# Calculated linear thermal expansion coefficient at 300 K and lattice thermal conductivity at 300 K in crystals that contain oxygen

Here 7 crystals that contain oxygen are listed with linear thermal expansion coefficient at 300 K and lattice thermal conductivity at 300 K. These values were calculated in VASP 6.6.1 with r2SCAN.

```
crystal          linear thermal expansion at 300 K (×10⁻⁶/K)  lattice thermal conductivity at 300 K (W/(m K))
Zr3HfO8 (I-42m)                                        12.21                                             3.57
SiO2 (P3_221)                                          10.63                                             7.13
HfO2 (P4_2/nmc)                                        10.05                                             4.14
MgO (rock salt)                                         9.86                                            61.34
Al2O3 (R-3c)                                            5.20                                            37.90
TiO2 (I4_1/amd)                                         4.92                                            11.46
MgO (P4_2/mnm)                                          4.70                                            81.31
```

The lattice thermal conductivity at 300 K and the linear thermal expansion coefficient at 300 K tend to move in opposite directions in this table. One exception is MgO (rock salt). Its lattice thermal conductivity at 300 K of 61.34 W/(m K) exceeds the 11.46 W/(m K) of TiO2. Its linear thermal expansion coefficient at 300 K, 9.86 ×10⁻⁶/K, is nevertheless larger than the 4.92 ×10⁻⁶/K of TiO2. At 12.21 ×10⁻⁶/K, Zr3HfO8 has the largest linear thermal expansion coefficient at 300 K in the table. At the other end stands MgO (P4_2/mnm), with 4.70 ×10⁻⁶/K.